Entries: 9 crystals of space group P4/mmm. For each, density, elastic constant C11 and elastic constant C33 as calculated with PET-OMAD-S (UPET).

| crystal | density (g/cm³) | C11 (GPa) | C33 (GPa) |
|---|---|---|---|
| RbKH2 | 2.175 | 27 | 31 |
| LuYTl6 | 12.166 | 64 | 63 |
| Mg2CdAsCl3 | 3.715 | 97 | 117 |
| NbAl6W | 5.984 | 173 | 280 |
| ZrTaAl2 | 7.753 | 231 | 194 |
| Nb2CuRu | 9.615 | 251 | 189 |
| Ga2CoRu | 9.980 | 272 | 299 |
| TaNb2Ru3 | 11.967 | 346 | 312 |
| CrMoO6 | 4.015 | 527 | 541 |

The highest elastic constant C33 belongs to CrMoO6 (541 GPa) and the lowest to RbKH2 (31 GPa). Where the elastic constant C33 is higher, the elastic constant C11 is mostly higher too. NbAl6W vs Nb2CuRu: the elastic constant C33 of NbAl6W is higher (280 GPa vs 189 GPa), its elastic constant C11 lower (173 GPa vs 251 GPa). Contrary to the trend.